## Point defects in crystals that contain sulfur: gap between filled and empty levels and defect formation energy

This table holds gap between filled and empty levels and defect formation energy for 14 point defects in crystals that contain sulfur, all calculated in ABINIT at the PBEsol level.

```
crystal      crystal structure                                                                     defect  gap between filled and empty levels (eV)  defect formation energy (eV)
PbS                  rock salt                                           O interstitial, cell of 33 atoms                                      0.07                        −0.234
LiSbS3                     R3c                                                S vacancy, cell of 29 atoms                                      0.25                         0.016
BiSbS3                      C2                        S vacancy (next to 1 Bi and 1 Sb), cell of 29 atoms                                      0.74                         0.730
Ga2TeS2                 I4_1md                                         Te-on-S antisite, cell of 30 atoms                                      1.60                         0.942
Hg2SeS                   P-4m2                                               Se vacancy, cell of 31 atoms                                      0.39                         1.622
Zr2Sn2Se3S5                 Cm                 Se-on-Sn antisite (next to 5 S and 1 Se), cell of 24 atoms                                      0.00                         1.700
Zn3SeS2                  I-4m2  S interstitial, −1.5% biaxial strain in the (001) plane, cell of 31 atoms                                      1.72                         2.120
MgAl2S4                   Pnma                                        Al-on-Mg antisite, cell of 28 atoms                                      0.00                         2.269
Zn3P2S8                  P-4n2                                 Zn vacancy (site 1 of 2), cell of 25 atoms                                      1.83                         2.668
MgCd5Se3S3                  Pm                                Se vacancy (next to 4 Cd), cell of 23 atoms                                      1.44                         2.672
Zn4Hg2SeS5                 R3m                                 Zn vacancy (site 1 of 4), cell of 35 atoms                                      0.00                         2.844
SnS2                     Fd-3m                                               Sn vacancy, cell of 23 atoms                                      0.66                         3.463
ZnCdSeS                   P3m1                                               Cd vacancy, cell of 35 atoms                                      0.00                         3.590
Zn2SeS                    P3m1                           S-on-Zn antisite (site 5 of 6), cell of 36 atoms                                      0.64                         3.756
```

No clear link between defect formation energy and gap between filled and empty levels appears in these data.

The defects are treated as neutral, with energies for atom exchange against the pure elements.